### Comparison of crystals of space group P-6m2 by band gaps

Runs with PBE+D3(BJ) in VASP 6.6.1 give the band gaps of 8 crystals of space group P-6m2 shown below. The calculations do not produce the mean atomic mass. The formula determines it.

\begin{tabular}{lrr}
\hline
crystal & band gap (eV) & mean atomic mass (u) \\
\hline
BN & 4.3 & 12.41 \\
BP & 0.6 & 20.89 \\
CrO2 & 0.2 & 28.00 \\
ScSF & 1.1 & 32.00 \\
RbCdCO3F & 1.7 & 39.55 \\
Ti3Al & 0.0 & 42.65 \\
Y2Ge3 & 0.0 & 79.14 \\
CsTa2S4 & 0.0 & 89.01 \\
\hline
\end{tabular}

Crystals with a larger band gap tend to have a lower mean atomic mass. Exceptions exist, among them RbCdCO3F and BP. The band gap of RbCdCO3F is larger (1.7 eV versus 0.6 eV), while its mean atomic mass is higher (39.55 u versus 20.89 u).